### Data on density and longitudinal speed of sound for crystals that contain aluminium

For 15 crystals that contain aluminium, the density and longitudinal speed of sound were calculated with rigid-ion Morse using LAMMPS 22 Jul 2025 and are given below. Unlike the other columns, the mean atomic mass comes directly from the formula, not from the calculations.

```json
[
  {"crystal": "AlCuSn2O6", "structure": "R3", "mean atomic mass (u)": 42, "density (g/cm³)": 6.8, "longitudinal speed of sound (km/s)": 6.113},
  {"crystal": "Li2Al2SiGe3O12", "structure": "P1", "mean atomic mass (u)": 25, "density (g/cm³)": 4.0, "longitudinal speed of sound (km/s)": 6.769},
  {"crystal": "SrAl2SnO6", "structure": "P4/mmm", "mean atomic mass (u)": 36, "density (g/cm³)": 5.7, "longitudinal speed of sound (km/s)": 7.157},
  {"crystal": "Ti2AlCuO6", "structure": "R3", "mean atomic mass (u)": 28, "density (g/cm³)": 4.9, "longitudinal speed of sound (km/s)": 7.744},
  {"crystal": "MgZnAl4O8", "structure": "Cm", "mean atomic mass (u)": 23, "density (g/cm³)": 4.0, "longitudinal speed of sound (km/s)": 8.116},
  {"crystal": "MgSc2ZnAl2O8", "structure": "Imm2", "mean atomic mass (u)": 26, "density (g/cm³)": 4.0, "longitudinal speed of sound (km/s)": 8.552},
  {"crystal": "AlFe3O6", "structure": "R3", "mean atomic mass (u)": 29, "density (g/cm³)": 5.3, "longitudinal speed of sound (km/s)": 8.740},
  {"crystal": "MgScZnAl3O8", "structure": "R3m", "mean atomic mass (u)": 25, "density (g/cm³)": 4.1, "longitudinal speed of sound (km/s)": 8.759},
  {"crystal": "ZrTiAl4O10", "structure": "Amm2", "mean atomic mass (u)": 25, "density (g/cm³)": 4.0, "longitudinal speed of sound (km/s)": 8.830},
  {"crystal": "ScAlO3", "structure": "P4/mbm", "mean atomic mass (u)": 24, "density (g/cm³)": 4.0, "longitudinal speed of sound (km/s)": 9.200},
  {"crystal": "AlFeO3", "structure": "R32", "mean atomic mass (u)": 26, "density (g/cm³)": 4.9, "longitudinal speed of sound (km/s)": 9.286},
  {"crystal": "ScAlO3", "structure": "R3", "mean atomic mass (u)": 24, "density (g/cm³)": 3.9, "longitudinal speed of sound (km/s)": 9.617},
  {"crystal": "ScAlO3", "structure": "R32", "mean atomic mass (u)": 24, "density (g/cm³)": 3.9, "longitudinal speed of sound (km/s)": 9.694},
  {"crystal": "ScAl3O6", "structure": "R3", "mean atomic mass (u)": 22, "density (g/cm³)": 4.0, "longitudinal speed of sound (km/s)": 9.976},
  {"crystal": "ScAl3O6", "structure": "R-3", "mean atomic mass (u)": 22, "density (g/cm³)": 4.0, "longitudinal speed of sound (km/s)": 10.034}
]
```

A higher mean atomic mass mostly goes with a lower longitudinal speed of sound. Compared with MgZnAl4O8, AlFeO3 has a higher mean atomic mass, 26 u against 23 u, and nevertheless a higher longitudinal speed of sound, 9.286 km/s against 8.116 km/s. The highest longitudinal speed of sound belongs to ScAl3O6 (R-3) (10.034 km/s), the lowest to AlCuSn2O6 (6.113 km/s). Whether each of these crystals can actually be made is not addressed by such calculations. Some are known only as hypothetical structures.